**Calculated volume per atom and band gap of crystals of space group Cm that contain oxygen**

For this exercise we take 16 crystals of space group Cm that contain oxygen and tabulate their volume per atom and band gap, values that were calculated with LDA using VASP.

| crystal | volume per atom (Å³) | band gap (eV) |
|---|---|---|
| CrPdSeO | 13.487 | 0.0 |
| VCd2AsO7 | 13.452 | 2.9 |
| Mn2MoSnO7 | 13.353 | 0.3 |
| GaInCd3SnO8 | 13.137 | 0.4 |
| In2Cd3SiO8 | 12.668 | 0.1 |
| LaYSc2O6 | 12.661 | 3.2 |
| Sc4ZrHfSi2O14 | 12.616 | 4.6 |
| HfTi2WO8 | 12.424 | 0.0 |
| TiNb2VO8 | 12.315 | 0.0 |
| In2SiGeO7 | 12.138 | 2.6 |
| Sc3InO6 | 11.927 | 3.6 |
| MgZnO2 | 11.459 | 2.0 |
| Ga2Cd3SiO8 | 11.423 | 0.8 |
| TiZnTeO6 | 11.377 | 1.6 |
| Ti3WO8 | 11.042 | 0.0 |
| Al2Cd3SiO8 | 10.954 | 1.1 |

Sorting the crystals by volume per atom leaves the band gap scattered, so within this table the two are not clearly related. A similar volume per atom does not guarantee a similar band gap. For VCd2AsO7 and Mn2MoSnO7 the volume per atom is 13.452 Å³ and 13.353 Å³, but the band gap is 2.9 eV and 0.3 eV. The 3 crystals that contain scandium have a mean band gap of 3.8 eV, while the others average 0.9 eV.